### Values of density and volume per atom for crystals of three elements

Below are 15 crystals of three elements with their density and volume per atom. The values come from calculations with PBEsol, run in VASP 6.6.1. The mean atomic mass was not calculated with the other values. It is taken from the formula.

```json
[
  {"crystal": "Al3GaNi4", "structure": "P4/mmm", "density (g/cm³)": 6.8, "volume per atom (Å³)": 11.766, "mean atomic mass (u)": 48},
  {"crystal": "ZrGaAu", "structure": "half-Heusler", "density (g/cm³)": 9.9, "volume per atom (Å³)": 20.078, "mean atomic mass (u)": 119},
  {"crystal": "TiNiGe", "structure": "Pnma", "density (g/cm³)": 7.3, "volume per atom (Å³)": 13.507, "mean atomic mass (u)": 60},
  {"crystal": "Ca3ZnF8", "structure": "Cmmm", "density (g/cm³)": 3.2, "volume per atom (Å³)": 14.627, "mean atomic mass (u)": 28},
  {"crystal": "Cr4BC", "structure": "I422", "density (g/cm³)": 7.2, "volume per atom (Å³)": 8.876, "mean atomic mass (u)": 38},
  {"crystal": "EuAl3Ru2", "structure": "P6/mmm", "density (g/cm³)": 7.0, "volume per atom (Å³)": 17.266, "mean atomic mass (u)": 73},
  {"crystal": "HfTaSi4", "structure": "P2/c", "density (g/cm³)": 8.7, "volume per atom (Å³)": 14.984, "mean atomic mass (u)": 79},
  {"crystal": "TaSi4C5", "structure": "R3m", "density (g/cm³)": 5.3, "volume per atom (Å³)": 11.118, "mean atomic mass (u)": 35},
  {"crystal": "Al4Ni3Cu", "structure": "P4/mmm", "density (g/cm³)": 6.0, "volume per atom (Å³)": 12.004, "mean atomic mass (u)": 43},
  {"crystal": "AlBiO4", "structure": "P-42_1m", "density (g/cm³)": 7.3, "volume per atom (Å³)": 11.445, "mean atomic mass (u)": 50},
  {"crystal": "Zr2InC", "structure": "P6_3/mmc", "density (g/cm³)": 7.2, "volume per atom (Å³)": 17.936, "mean atomic mass (u)": 77},
  {"crystal": "Al2AsP", "structure": "Cm", "density (g/cm³)": 3.1, "volume per atom (Å³)": 21.648, "mean atomic mass (u)": 40},
  {"crystal": "ZnNiCu2", "structure": "P4/mmm", "density (g/cm³)": 9.1, "volume per atom (Å³)": 11.437, "mean atomic mass (u)": 63},
  {"crystal": "Hf3Cr2N5", "structure": "R-3m", "density (g/cm³)": 11.6, "volume per atom (Å³)": 10.128, "mean atomic mass (u)": 71},
  {"crystal": "CsRu2O6", "structure": "Fd-3m", "density (g/cm³)": 5.6, "volume per atom (Å³)": 14.169, "mean atomic mass (u)": 48}
]
```

- Where the mean atomic mass is higher, the density is mostly higher as well.
- This does not hold for EuAl3Ru2 and AlBiO4. EuAl3Ru2 has the higher mean atomic mass of the two, 73 u against 50 u. Its density of 7.0 g/cm³ is lower than the 7.3 g/cm³ of AlBiO4.
- Density is mean atomic mass over volume per atom. The atoms of EuAl3Ru2 are heavier than those of AlBiO4. But the volume per atom is 17.266 Å³, against 11.445 Å³. So EuAl3Ru2 is the less dense of the two.
- CsRu2O6 and Cr4BC break the tendency too. CsRu2O6 has the higher mean atomic mass, 48 u against 38 u. Yet its density is lower: 5.6 g/cm³ against 7.2 g/cm³.
- The volume per atom of CsRu2O6 is 14.169 Å³. That of Cr4BC is 8.876 Å³. This difference makes CsRu2O6 less dense, even with its heavier atoms. Density is mean atomic mass over volume per atom.
- The density is highest for Hf3Cr2N5 (11.6 g/cm³) and lowest for Al2AsP (3.1 g/cm³).